### Crystals of space group Pa-3 compared by lattice parameter a and shear modulus

r2SCAN calculations in the unnamed plane-wave code gave the lattice parameter a and shear modulus listed here for 12 crystals of space group Pa-3. The mean atomic mass is not a calculated result but follows from the formula.

```
crystal	mean atomic mass (u)	a (Å)	shear modulus (GPa)
RuTe2	118.76	6.44	85
PtAs2	114.97	6.01	99
PdSe2	88.12	6.24	15
OsS2	84.78	5.64	152
IrO2	74.74	4.88	157
NiAs2	69.51	5.75	75
RuS2	55.06	5.63	132
MoP2	52.63	6.02	9
AlAs	50.95	6.97	50
RuO2	44.36	4.84	165
FeS2	39.99	5.40	145
GeO2	34.88	4.69	171
```

Of all entries, GeO2 has the highest shear modulus, at 171 GPa, while MoP2 has the lowest, at 9 GPa. The shear modulus mostly falls as the lattice parameter a rises: a larger lattice parameter a tends to come with a lower shear modulus. RuTe2 goes against this: its lattice parameter a is larger than that of MoP2 (6.44 Å against 6.02 Å), yet its shear modulus is higher (85 GPa against 9 GPa).